Listed below are the mean nearest-neighbour distance, longitudinal speed of sound, Young's modulus and transverse speed of sound of 10 crystals of four elements, as calculated using PET-OMat-S and the UPET 0.3.1 code.

| crystal | structure | mean nearest-neighbour distance (Å) | longitudinal speed of sound (km/s) | Young's modulus (GPa) | transverse speed of sound (km/s) |
|---|---|---|---|---|---|
| CoNiPd2Pt2 | P2_1/m | 2.60 | 4.43 | 193.5 | 2.270 |
| CsRb3Ga4S8 | C2 | 2.62 | 2.68 | 16.5 | 1.437 |
| ScAlIn2N4 | R3m | 2.23 | 7.10 | 263.6 | 4.021 |
| Al3CuAs2Te2 | P-4m2 | 2.53 | 4.73 | 78.7 | 2.634 |
| Hf2VCN2 | Imm2 | 2.18 | 6.30 | 370.3 | 3.644 |
| MnAlInNi | P4mm | 2.58 | 4.98 | 147.5 | 2.817 |
| BaZrInSi2 | Cmmm | 2.79 | 3.72 | 44.0 | 1.738 |
| ZnCd5SeS5 | P31m | 2.50 | 4.09 | 50.1 | 2.000 |
| Cs8BaPbBr12 | R-3 | 3.35 | 2.03 | 12.2 | 1.115 |
| TiNbCr2N2 | P4mm | 2.04 | 8.09 | 365.4 | 4.577 |

There is a tendency for the longitudinal speed of sound to increase along with the Young's modulus: crystals with a higher Young's modulus mostly have a higher longitudinal speed of sound. One departure from the trend involves CoNiPd2Pt2 and Al3CuAs2Te2: CoNiPd2Pt2 has the higher Young's modulus of the two (193.5 GPa versus 78.7 GPa) but the lower longitudinal speed of sound (4.43 km/s versus 4.73 km/s). The Young's modulus ranges from 12.2 GPa for Cs8BaPbBr12 to 370.3 GPa for Hf2VCN2.